Here the calculated band gaps are shown for 8 crystals of four elements. The values come from LDA (VWN) calculations carried out in FLEUR. The crystal structures used here were relaxed beforehand with r2SCAN. The mean atomic mass in the table is not a result of the calculations. It follows directly from the chemical formula.

| crystal | structure | mean atomic mass (u) | band gap (eV) |
|---|---|---|---|
| ZrHfAl4C5 | R3m | 39.8 | 0.00 |
| Nb2Mo2CN3 | P3m1 | 54.0 | 0.00 |
| V2Mo2Si5Ge3 | Amm2 | 54.3 | 0.00 |
| ZrTiMo2Si4 | Pmm2 | 55.4 | 0.00 |
| LaLuMgO4 | I4mm | 57.5 | 2.80 |
| Al2InAs2P | I-4m2 | 58.3 | 1.06 |
| La2TiPbO6 | R-3 | 62.9 | 2.04 |
| CsPbBr2Cl | P4/mmm | 107.1 | 1.56 |

As a general tendency, the mean atomic mass and the band gap rise together: crystals whose mean atomic mass is higher usually have a larger band gap. LaLuMgO4 and CsPbBr2Cl are one counterexample. The mean atomic mass of CsPbBr2Cl (107.1 u) is higher than that of LaLuMgO4 (57.5 u), but the band gap of CsPbBr2Cl (1.56 eV) is smaller than that of LaLuMgO4 (2.80 eV). Among the crystals, 3 contain molybdenum. Their mean band gap is 0.00 eV, compared with 1.49 eV for the remaining ones. With LDA (VWN), calculated band gaps tend to be smaller than the measured values.